Table of surface energy, band gap and work function: films that contain tin

This table holds calculated surface energy, band gap and work function for 15 films that contain tin. The method was PBE, and the program was the unnamed code.

| crystal | crystal structure | film | surface energy (J/m²) | band gap (eV) | work function (eV) |
|---|---|---|---|---|---|
| Nb2VSn(010) | Ama2 | 3.7 Å | 1.93 | 0.0 | 4.6 |
| ZrPtSn(110) | half-Heusler | 11.3 Å | 1.72 | 0.0 | 4.1 |
| Sn3N4(0001) | P6_3/m | 8.7 Å | 1.52 | 0.0 | 5.7 |
| Si6Ge2SnC3(010) | Cm | 5.4 Å | 1.29 | 0.0 | 5.1 |
| Ni3Sn2(001) | Pnma | 16.4 Å | 1.12 | 0.0 | 4.6 |
| Si3Ge2Sn2C3(11-20) | R3m | 5.4 Å | 0.83 | 0.0 | 4.7 |
| Ni3CuSn2(11-20) | P-6m2 | 4.3 Å | 0.78 | 0.0 | 4.4 |
| IrSn4(110) | Ccce | 8.5 Å | 0.70 | 0.0 | 4.2 |
| CuAgSn(001) | I4/mmm | 19.2 Å | 0.43 | 0.0 | 4.3 |
| Si2GeSn(110) | P4/mmm | 8.2 Å | 0.39 | 0.0 | 4.4 |
| Sn2SeS(11-20) | R-3m | 10.5 Å | 0.36 | 0.0 | 4.2 |
| InAuSn(001) | C2/m | 5.8 Å | 0.32 | 0.0 | 4.0 |
| AuPdSn8(010) | C222 | 11.8 Å | 0.32 | 0.0 | 4.0 |
| NiAuSn8(010) | C222 | 11.6 Å | 0.31 | 0.0 | 4.1 |
| Sn3Bi2(0001) | P-3m1 | 7.0 Å | 0.14 | 0.0 | 3.9 |

The surface energy is highest for Nb2VSn(010) and lowest for Sn3Bi2(0001). As a rule, though not in every case, the crystals with a higher surface energy also have a larger work function. An exception is ZrPtSn(110). Its surface energy, 1.72 J/m², is higher than that of Ni3CuSn2(11-20), 0.78 J/m², but its work function, 4.1 eV, is smaller than the 4.4 eV of Ni3CuSn2(11-20).